Computed minimum direct gaps across crystals that contain strontium

Below are 10 crystals that contain strontium with their minimum direct gaps, as calculated in VASP with rSCAN. All geometries were relaxed with PBE beforehand. Unlike the other columns, the mean atomic mass needs no calculation beyond the formula.

```
crystal    structure  minimum direct gap (eV)  mean atomic mass (u)
SrSc2PbO6        R32                     0.69                  48.1
Sr2PdO3         Immm                     0.81                  54.9
Sr2NF           R-3m                     1.90                  52.1
BaSrTi2O6      Fm-3m                     2.08                  41.7
Sr2IN           R-3m                     2.27                  79.0
SrTi2PbO6       I4mm                     2.43                  48.7
Sr2SnS4         Ama2                     2.91                  60.3
SrHf2PbO6       Pmm2                     3.77                  74.8
SrCaZr2O6     P4/mmm                     4.17                  40.6
BaSrHf2O6     P4/mmm                     4.49                  67.8
```

We see no clear connection between the mean atomic mass and the minimum direct gap here.